Crystals that contain silver: calculated band gap and effective hole mass

This screening covered 11 crystals that contain silver. Their band gap and effective hole mass were computed with HSE06 in VASP 6.6.1 and are collected in the table. Before these calculations, all structures were relaxed with a different method, r2SCAN.

| crystal | structure | band gap (eV) | hole mass (mₑ) |
|---|---|---|---|
| MgAg2SnSe4 | I-4 | 1.3 | 0.4 |
| AgHgSI | Pmma | 2.3 | 1.3 |
| ZnCuAgSiS4 | I-4 | 2.4 | 0.6 |
| Ag2BiSbO4 | C2 | 2.1 | 2.4 |
| TiZnCuAgS4 | I-4 | 1.7 | 1.4 |
| AgGaS2 | I-42d | 2.3 | 0.6 |
| ZnCuAgGeS4 | I-4 | 1.6 | 0.4 |
| CuAg2PS4 | I-4 | 2.4 | 0.8 |
| MgAg2GeSe4 | I-4 | 1.6 | 0.4 |
| Mg2Ag4GeSnSe8 | C2 | 1.4 | 0.4 |
| AgSbSe | Pnma | 0.6 | 0.2 |

The effective hole mass ranges from 0.2 mₑ for AgSbSe to 2.4 mₑ for Ag2BiSbO4. On the whole, the larger the band gap, the larger the effective hole mass. Compare ZnCuAgSiS4 and Ag2BiSbO4. The band gap of ZnCuAgSiS4 (2.4 eV) is larger than that of Ag2BiSbO4 (2.1 eV), but the effective hole mass of ZnCuAgSiS4 (0.6 mₑ) is smaller than that of Ag2BiSbO4 (2.4 mₑ). If we split the table into crystals that contain selenium and those that do not, the 4 in the first group have a mean effective hole mass of 0.4 mₑ and the rest a mean of 1.1 mₑ.